### Calculated formation energy, maximum atomic spin moment and volume per atom of crystals that contain arsenic

Listed below are 7 crystals that contain arsenic together with their formation energy, maximum atomic spin moment and volume per atom, as calculated in VASP at the PBE level. Bear in mind that the mean atomic mass is a property of the formula alone and not an output of the calculations.

```
crystal              mean atomic mass (u)  formation energy (eV/atom)  max. spin moment of an atom (μB)  volume per atom (Å³)
Zr4MnAs (P4/mcc)                       82                      -0.444                              1.32                 19.79
SrCoIrAs2 (P3_221)                     98                      -0.602                              0.00                 19.53
CrNiAs8 (P-31c)                        71                      -0.045                              2.05                 18.31
CoWAs8 (P-31c)                         84                      -0.053                              0.00                 18.17
V3MnAs2 (Pm)                           60                      -0.303                              3.12                 14.26
Zr2Mn12As7 (P-6)                       65                      -0.335                              3.08                 14.16
TaNi4As2 (P4_2/mnm)                    81                      -0.252                              0.00                 12.94
```

The 3 crystals that contain manganese have a mean maximum atomic spin moment of 2.51 μB, the others a mean of 0.51 μB. There is a tendency, rather than a strict rule, for a larger maximum atomic spin moment to accompany a lower mean atomic mass. One case running against this is Zr4MnAs, whose maximum atomic spin moment (1.32 μB) exceeds that of TaNi4As2 (0.00 μB) while its mean atomic mass (82 u) is higher than that of TaNi4As2 (81 u).

As a rule, PBE yields slightly larger volumes than measurement, and correspondingly slightly lower densities.